## Calculated lattice parameter a and density of crystals of space group Pa-3 that contain tellurium

Below are 8 crystals of space group Pa-3 that contain tellurium with their lattice parameter a and density, as calculated using Quantum ESPRESSO 7.5 with PBEsol.

```
crystal  a (Å)  density (g/cm³)
SnTe2O6   8.48              5.1
CdTe2     7.12              6.8
MgTe2     7.00              5.4
PdTe2     6.60              8.4
ReTe2     6.50             10.7
RuTe2     6.40              9.0
CoTe2     6.23              8.6
FeTe2     6.20              8.7
```

At the top of the lattice parameter a range sits SnTe2O6 with 8.48 Å. At the bottom is FeTe2 with 6.20 Å. As a general tendency, a larger lattice parameter a goes with a lower density in this table. One exception: ReTe2 has the larger lattice parameter a (6.50 Å against 6.23 Å for CoTe2), yet its density (10.7 g/cm³) is higher than that of CoTe2 (8.6 g/cm³).